The table holds the density of states near the Fermi level and work function of 8 films that contain nickel. All values are my own calculations with revPBE, run in SIESTA 5.4.2. I used structures relaxed with PBE as input for these calculations.

| crystal | crystal structure | film | DOS within 0.2 eV of the Fermi level (states/eV per atom) | work function (eV) |
|---|---|---|---|---|
| NiSi2(110) | fluorite | 9.6 Å | 0.3 | 4.559 |
| CoNiSi2(001) | P2_1 | 4.5 Å | 0.6 | 4.497 |
| Fe2CoNi(110) | P4/mmm | 4.1 Å | 0.7 | 4.421 |
| NiPtSiGe(010) | Pmc2_1 | 12.0 Å | 0.5 | 4.415 |
| HfNi4As2(001) | P4_2/mnm | 7.5 Å | 0.8 | 4.272 |
| HfFe2Ni2As2(001) | – | 8 Å, Fe at the surface | 0.9 | 3.927 |
| Ni2SiGe(010) | Pmc2_1 | 5.7 Å | 0.7 | 3.918 |
| Fe4Ni(001) | I4/mmm | 7.1 Å | 1.3 | 3.143 |

Where the work function is larger, the density of states near the Fermi level tends to be lower, with some exceptions. HfNi4As2(001) does not fit this: its work function is larger than that of Ni2SiGe(010) (4.272 eV against 3.918 eV), yet its density of states near the Fermi level is higher (0.8 states/eV per atom against 0.7 states/eV per atom).